### Calculated elastic constant C12 and density of crystals of space group P3m1

For each of 9 crystals of space group P3m1, the table gives elastic constant C12 and density. Values are results of PET-OMat-S calculations carried out with UPET 0.3.1.

| crystal | C12 (GPa) | density (g/cm³) |
|---|---|---|
| Co6Ni5Rh | 136 | 9.277 |
| FeCo4Ni3 | 131 | 8.992 |
| LaLuO3 | 140 | 8.175 |
| Ge2Sn3Pb | 26 | 5.835 |
| AlIn2N3 | 87 | 5.820 |
| Ge5Sn2C | 44 | 5.318 |
| Zn5CdSeS5 | 46 | 4.327 |
| AlIn5P6 | 40 | 4.280 |
| Mg8Te2Se3S3 | 36 | 2.996 |

Crystals with a higher elastic constant C12 tend to have a higher density as well, though not in every case. Zn5CdSeS5 and Ge2Sn3Pb do not follow this tendency. Zn5CdSeS5 has the higher elastic constant C12 (46 GPa against 26 GPa), but its density (4.327 g/cm³) is lower than that of Ge2Sn3Pb (5.835 g/cm³). The elastic constant C12 ranges from 26 GPa for Ge2Sn3Pb to 140 GPa for LaLuO3.